Here we compare formation energy and density for 9 crystals that contain magnesium. The values come from calculations with PET-OMAD-S, run in UPET 0.3.1.

| crystal | structure | formation energy (eV/atom) | density (g/cm³) |
|---|---|---|---|
| MgAl7 | R-3m | 0.020 | 2.628 |
| Lu2Mg9Sc | P-3m1 | 0.009 | 3.641 |
| LaMg2 | cubic Laves | -0.124 | 3.800 |
| MgSe | NiAs type | -1.258 | 4.221 |
| Mg3BiSb | C2/m | -0.309 | 5.040 |
| Mg2ZnAg | Heusler | -0.160 | 5.293 |
| BaMgGa3 | I-4m2 | -0.396 | 5.340 |
| LuMg2B6 | Cmmm | -0.296 | 5.345 |
| Mg2PbSe2S | P-3m1 | -1.039 | 5.643 |

Mg2PbSe2S has the highest density in the table, at 5.643 g/cm³. MgAl7 has the lowest density, at 2.628 g/cm³. Formation energy and density tend to move in opposite directions. Where the formation energy is higher, the density is mostly lower. Not every crystal fits. LuMg2B6 has a higher formation energy than MgSe (-0.296 eV/atom against -1.258 eV/atom), but a higher density (5.345 g/cm³ against 4.221 g/cm³).